# The densities of states near the Fermi level of selected crystals of space group P-6m2, as calculated

For 12 crystals of space group P-6m2, we report the densities of states near the Fermi level as obtained from calculations with AM05, run in SIESTA. The geometries come from an earlier relaxation with PBEsol and were kept as they were for the present calculations. The mean atomic mass is included for reference and comes from the formula, not from the calculations. These results do not establish that all of the crystals can be made. Some of them exist only on paper.

| crystal | DOS within 0.2 eV of the Fermi level (states/eV per atom) | mean atomic mass (u) |
|---|---|---|
| Ta2AsP | 0.16 | 117 |
| Hf2TaN3 | 0.57 | 97 |
| Cd4CuAs3 | 0.29 | 92 |
| ScZn2Te3H | 0.13 | 80 |
| Fe2TeSe | 1.24 | 80 |
| TaWMo2C4 | 0.30 | 76 |
| ZrWC2 | 0.64 | 75 |
| Zn4CuAs3 | 0.26 | 69 |
| TaNb2N3 | 0.09 | 68 |
| CoNi4Cu5 | 0.94 | 61 |
| Ti4AlCdC2 | 0.51 | 44 |
| Be4CuAs3 | 0.34 | 41 |

The density of states near the Fermi level ranges from 0.09 states/eV per atom for TaNb2N3 up to 1.24 states/eV per atom for Fe2TeSe. No clear trend connects the mean atomic mass with the density of states near the Fermi level here.